## Computed density, formation energy and volume per atom for a set of crystals of space group Pm-3m

We calculated the density, formation energy and volume per atom of 16 crystals of space group Pm-3m at the LAK level with VASP 6.6.1. The values are listed in the table below. The mean atomic mass listed in the table is not a calculated quantity but follows directly from the chemical formula.

```
crystal    density (g/cm³)  mean atomic mass (u)  formation energy (eV/atom)  volume per atom (Å³)
Pb4Te3Se              7.43                   161                       −0.53                36.068
Pb4TeSe3              7.51                   149                       −0.63                32.992
Ba3InO                5.15                   109                       −1.40                35.002
Al8Pt5Ru3            11.05                    93                       −0.97                14.040
ZrHf3N4              11.90                    85                       −1.81                11.905
Sr3InO                4.48                    79                       −1.46                29.212
K4I3Cl                2.88                    72                       −1.91                41.202
K3AuO                 3.80                    66                       −1.01                28.869
Li4I3Br               3.78                    61                       −1.54                26.806
Sc3InO                4.83                    53                       −1.54                18.267
Zr4BN3                6.69                    52                       −1.58                12.959
Mg3PbS4               4.05                    51                       −1.21                20.945
Sc3GaO                4.33                    44                       −1.59                16.935
Ti3AlN                4.28                    37                       −0.97                14.314
Sc3AlO                3.43                    36                       −1.53                17.239
Sc3AlC                3.10                    35                       −0.68                18.605
```

The density ranges from 2.88 g/cm³ for K4I3Cl to 11.90 g/cm³ for ZrHf3N4. On the whole, the mean atomic mass tends to be higher where the density is higher. Sc3GaO and K4I3Cl depart from this trend: Sc3GaO has the higher density (4.33 g/cm³ against 2.88 g/cm³), yet its mean atomic mass is lower (44 u against 72 u). Because density equals the mean atomic mass divided by the volume per atom, the larger volume per atom of K4I3Cl (41.202 Å³, compared with 16.935 Å³ for Sc3GaO) makes it the less dense of the two, even though its atoms are heavier. In the series Sc3AlO 3.43 g/cm³, Sc3GaO 4.33 g/cm³, Sc3InO 4.83 g/cm³, only one element is replaced by the next heavier member of its group, and the density grows with every substitution. Averaged over the 3 crystals that contain nitrogen, the density is 7.62 g/cm³. For the other crystals the average is 5.06 g/cm³.